**Table of density and lattice parameter a for crystals with the bcc structure**

This table holds 7 crystals with the bcc structure. Each row gives the density and lattice parameter a, calculated with PBE+D3(BJ) in VASP 6.6.1.

| crystal | density (g/cm³) | a (Å) |
|---|---|---|
| K | 0.9 | 5.16 |
| Bi | 11.6 | 3.92 |
| Tl | 11.5 | 3.89 |
| Sn | 7.5 | 3.74 |
| Sb | 7.8 | 3.72 |
| As | 6.8 | 3.31 |
| Ag | 10.5 | 3.24 |

The density neither rises nor falls in any clear way with the lattice parameter a here. The density ranges from 0.9 g/cm³ for K to 11.6 g/cm³ for Bi.